### Films with (110) faces that contain nickel: density of states near the Fermi level and net spin moment per atom

The table below holds calculated values of density of states near the Fermi level and net spin moment per atom for 9 films with (110) faces that contain nickel. All of them come from PBE runs in SIESTA 5.4.2.

```
crystal        crystal structure                     film  DOS within 0.2 eV of the Fermi level (states/eV per atom)  net moment per atom (μB)
Ni(110)                      fcc                    9.9 Å                                                       1.79                      0.69
Ni2PdPt(110)                Pmmm                    8.7 Å                                                       1.64                      0.57
FeCo2Ni2(110)             I4/mmm                    3.5 Å                                                       1.55                      1.61
MnCo2Ni(110)                Pmm2                    8.2 Å                                                       1.19                      1.85
NiMoSi(110)                    –  10 Å, Mo at the surface                                                       1.17                      0.26
Fe2Ni3(110)               I4/mmm                    7.1 Å                                                       1.10                      1.53
FeNiPtMo(110)               P4mm                    7.6 Å                                                       0.92                      0.85
FeNi(110)                 P4/mmm                    8.9 Å                                                       0.86                      1.71
ZnNi2O3(110)                   –   9 Å, Zn at the surface                                                       0.27                      0.62
```

NiMoSi(110) shows the smallest net spin moment per atom, 0.26 μB, and MnCo2Ni(110) the largest, 1.85 μB. The table reveals no clear link between the net spin moment per atom and the density of states near the Fermi level. The 4 crystals that contain iron have a mean net spin moment per atom of 1.43 μB, the others one of 0.80 μB.